**Films that contain aluminium: work function and mean nearest-neighbour distance**

Listed here are 8 films that contain aluminium together with their work function and mean nearest-neighbour distance, each value having been calculated at the PBEsol level in GPAW.

```
crystal           crystal structure                    film  work function (eV)  mean nearest-neighbour distance (Å)
NbAl12(001)                    Im-3                   3.8 Å                 4.3                               2.6966
Al2CoPt(010)                 Pmc2_1                  20.6 Å                 4.9                               2.4294
Cr2Al(110)                        –  8 Å, Al at the surface                 5.0                               2.3320
SrAl2Ga2(010)                  C2/m                   6.6 Å                 3.9                               2.7696
Al2Pt(111)             antifluorite                   3.4 Å                 4.2                               2.4782
ScAl2P3(11-20)                P-6m2                   7.2 Å                 4.9                               2.4202
Al6Ag(100)                     C2/m                  13.0 Å                 4.4                               2.7466
BaSrAlGa3(11-20)               P3m1                   6.6 Å                 3.3                               2.8270
```

As a rule, those crystals whose mean nearest-neighbour distance is larger have a work function that is smaller. Not every pair follows the trend. Al6Ag(100), whose mean nearest-neighbour distance is larger than that of Al2Pt(111) (2.7466 Å versus 2.4782 Å), has a work function of 4.4 eV, which is larger than the 4.2 eV found for Al2Pt(111).